# Results for crystals of space group Pm: minimum optical phonon frequency and shear modulus

I computed the minimum optical phonon frequency and shear modulus for 8 crystals of space group Pm with MACE-MPA-0+D3(BJ), using MACE 0.3.16, and collect the results in the following table. Unlike the other columns, the mean atomic mass comes from the formula and not from any calculation.

\begin{tabular}{lrrr}
\hline
crystal & mean atomic mass (u) & min. optical phonon at Γ (cm⁻¹) & shear modulus (GPa) \\
\hline
Si2Ge3SnN8 & 36.06 & 88 & 65 \\
Hf3Si3N8 & 52.27 & 54 & 33 \\
LaLuY2O6 & 58.77 & 77 & 47 \\
GaIn7As2P6 & 75.57 & 40 & 27 \\
Ga2In2SbAs3 & 89.45 & 48 & 24 \\
Zn4Te3Se & 90.41 & 35 & 20 \\
Mo4Te6SeS & 105.04 & 19 & 23 \\
BiSb3Te4Se2 & 124.26 & 48 & 18 \\
\hline
\end{tabular}

In most cases, the crystal with the higher minimum optical phonon frequency also has the higher shear modulus. Not every pair follows this. For BiSb3Te4Se2 the minimum optical phonon frequency is 48 cm⁻¹ and for Mo4Te6SeS it is 19 cm⁻¹, so BiSb3Te4Se2 has the higher minimum optical phonon frequency, yet the shear modulus of BiSb3Te4Se2, 18 GPa, is lower than that of Mo4Te6SeS, 23 GPa. Averaged over the 3 crystals that contain selenium, the minimum optical phonon frequency is 34 cm⁻¹. The remaining crystals average 61 cm⁻¹. I find the highest minimum optical phonon frequency for Si2Ge3SnN8 (88 cm⁻¹) and the lowest for Mo4Te6SeS (19 cm⁻¹).